## Crystals of space group I4/mmm: mean nearest-neighbour distance and maximum zone-centre phonon frequency without LO shift

In this exercise we work with 11 crystals of space group I4/mmm, whose mean nearest-neighbour distance and maximum zone-centre phonon frequency without LO shift were computed at the PBEsol level in GPAW 26.7.0. Mean atomic masses need no calculation of this kind, since they follow from the formula.

```
crystal   mean nearest-neighbour distance (Å)  mean atomic mass (u)  max. phonon at Γ, no LO shift (cm⁻¹)
Cs2PdI6                                 2.981                   126                                211.45
Ga3W                                    2.686                    98                                213.75
Ca4Sb2O                                 2.658                    60                                348.62
CeRu2Si2                                2.534                    80                                396.98
CsO2                                    1.854                    55                               1194.35
Zr4As4C                                 2.501                    75                                369.69
ZrV2Si2                                 2.472                    50                                510.98
BaCu2S2                                 2.545                    66                                298.25
Ge3Te2Se                                2.838                    92                                123.03
K2NiO2                                  2.094                    34                                850.25
VAl3                                    2.649                    33                                390.10
```

The maximum zone-centre phonon frequency without LO shift ranges from 123.03 cm⁻¹ for Ge3Te2Se up to 1194.35 cm⁻¹ for CsO2. Mean nearest-neighbour distance and maximum zone-centre phonon frequency without LO shift tend to move in opposite directions here, a larger mean nearest-neighbour distance mostly coming with a lower maximum zone-centre phonon frequency without LO shift.

Cs2PdI6 runs against this trend. Its mean nearest-neighbour distance is larger than that of Ge3Te2Se (2.981 Å against 2.838 Å), yet its maximum zone-centre phonon frequency without LO shift is higher (211.45 cm⁻¹ against 123.03 cm⁻¹). The 3 crystals that contain oxygen have a mean maximum zone-centre phonon frequency without LO shift of 797.74 cm⁻¹. The others average 314.28 cm⁻¹.